The table lists transverse speed of sound and volume per atom for 17 crystals that contain magnesium, calculated with PBEsol in VASP 6.6.1. The mean atomic mass is taken from the formula rather than computed.

| crystal | transverse speed of sound (km/s) | volume per atom (Å³) | mean atomic mass (u) |
|---|---|---|---|
| Mg6Te4SeS (C2/m) | 2.83 | 23.40 | 63.9 |
| MgNi3O4 (Pm-3m) | 3.92 | 8.83 | 33.0 |
| MgHfO3 (R-3) | 3.29 | 11.34 | 50.2 |
| MgHf2ZnO6 (R3) | 2.82 | 11.38 | 54.3 |
| Mg6SbAs2P (Fmm2) | 2.90 | 24.31 | 44.8 |
| Li5Mg3 (Cmmm) | 3.08 | 19.92 | 13.5 |
| Mg3ZnCd2Se3S3 (P31m) | 2.11 | 24.34 | 58.0 |
| MgZnHg2Te4 (Pmm2) | 1.53 | 32.56 | 125.2 |
| MgSnSeC (R3m) | 1.87 | 21.60 | 58.5 |
| Mg2HgSe2S (I-4m2) | 1.80 | 25.75 | 73.2 |
| Mg8Si3Pb (Pm-3m) | 3.54 | 22.33 | 40.5 |
| Mg2Zn2SeS3 (P3m1) | 2.58 | 21.67 | 44.3 |
| Mg3BeSe4 (P-43m) | 2.40 | 23.58 | 49.7 |
| Mg4GaInAg2S8 (Amm2) | 2.27 | 22.41 | 47.1 |
| Mg2Si (antifluorite) | 4.80 | 21.08 | 25.6 |
| Ba3MgO4 (Pm-3m) | 2.76 | 18.71 | 62.5 |
| LaMg2Ag (Heusler) | 1.85 | 22.96 | 73.8 |

A higher mean atomic mass mostly goes with a lower transverse speed of sound. One case against the tendency is Mg6Te4SeS versus Mg4GaInAg2S8: mean atomic mass 63.9 u against 47.1 u, but transverse speed of sound 2.83 km/s against 2.27 km/s, so the transverse speed of sound of Mg6Te4SeS is higher. MgHfO3 is another exception: its mean atomic mass is higher than that of Mg2Zn2SeS3 (50.2 u against 44.3 u), yet its transverse speed of sound is higher (3.29 km/s against 2.58 km/s). The highest transverse speed of sound belongs to Mg2Si (4.80 km/s), the lowest to MgZnHg2Te4 (1.53 km/s).